**Crystals that contain titanium: maximum zone-centre phonon frequency without LO shift, formation energy and minimum optical phonon frequency**

This table gathers calculated maximum zone-centre phonon frequency without LO shift, formation energy and minimum optical phonon frequency for 15 crystals that contain titanium. The calculations were done in SevenNet 0.13.0 with SevenNet-0. We list the mean atomic mass for reference. It is worked out from the formula, not from the calculations.

<table>
<tr><th>crystal</th><th>structure</th><th>max. phonon at Γ, no LO shift (cm⁻¹)</th><th>mean atomic mass (u)</th><th>formation energy (eV/atom)</th><th>min. optical phonon at Γ (cm⁻¹)</th></tr>
<tr><td>Ca2TiSnO6</td><td>Fm-3m</td><td>843.67</td><td>34.27</td><td>-2.6188</td><td>-218</td></tr>
<tr><td>TiSiC2</td><td>R3m</td><td>701.30</td><td>24.99</td><td>-0.2438</td><td>164</td></tr>
<tr><td>La2TiInO6</td><td>P4/mmm</td><td>750.67</td><td>53.65</td><td>-2.7342</td><td>-217</td></tr>
<tr><td>HfTi2Pb3O9</td><td>Cmmm</td><td>784.64</td><td>69.32</td><td>-2.4064</td><td>-187</td></tr>
<tr><td>TiNb2C3</td><td>P-3m1</td><td>583.36</td><td>44.95</td><td>-0.6693</td><td>99</td></tr>
<tr><td>Ba2TiNbS6</td><td>P-3m1</td><td>353.49</td><td>60.78</td><td>-1.5836</td><td>-48</td></tr>
<tr><td>TiHI</td><td>P6_3/mmc</td><td>2575.56</td><td>58.59</td><td>-0.2276</td><td>-60</td></tr>
<tr><td>TiNbO4</td><td>P2_1/c</td><td>506.81</td><td>34.13</td><td>-2.6217</td><td>-125</td></tr>
<tr><td>Ti4CrFe2Ir</td><td>R3m</td><td>267.52</td><td>68.42</td><td>-0.5390</td><td>77</td></tr>
<tr><td>Y2TiAlO6</td><td>Fm-3m</td><td>809.70</td><td>34.87</td><td>-3.0660</td><td>-277</td></tr>
<tr><td>Ti4CrFe2Pt</td><td>R3m</td><td>247.04</td><td>68.78</td><td>-0.5175</td><td>65</td></tr>
<tr><td>LaTiRuSnO6</td><td>F-43m</td><td>738.18</td><td>50.26</td><td>-2.1440</td><td>-200</td></tr>
<tr><td>TiIr3</td><td>Cu3Au type</td><td>167.60</td><td>156.13</td><td>-0.7232</td><td>73</td></tr>
<tr><td>Zr2HfTiSe8</td><td>P-4m2</td><td>190.59</td><td>86.71</td><td>-1.1019</td><td>30</td></tr>
<tr><td>Mg2HfTiO6</td><td>Pmm2</td><td>825.08</td><td>37.10</td><td>-2.8277</td><td>-62</td></tr>
</table>

TiHI has the highest formation energy here, -0.2276 eV/atom, while Y2TiAlO6 has the lowest formation energy, -3.0660 eV/atom. Crystals with a higher minimum optical phonon frequency mostly have a higher formation energy as well. TiNb2C3 and TiHI go against this. Although TiNb2C3 has the higher minimum optical phonon frequency of the two, 99 cm⁻¹ against -60 cm⁻¹, its formation energy is lower, -0.6693 eV/atom against -0.2276 eV/atom. We find a further case in Mg2HfTiO6 and Ca2TiSnO6. With -62 cm⁻¹, the minimum optical phonon frequency of Mg2HfTiO6 is higher than the -218 cm⁻¹ of Ca2TiSnO6, yet the formation energy of Mg2HfTiO6, -2.8277 eV/atom, is lower than that of Ca2TiSnO6, -2.6188 eV/atom. Averaged over the 7 crystals that contain oxygen, the formation energy is -2.6313 eV/atom. For the rest it is -0.7007 eV/atom. Imaginary phonon frequencies are listed in the table as negative numbers. Where one appears, the structure is not stable in this form.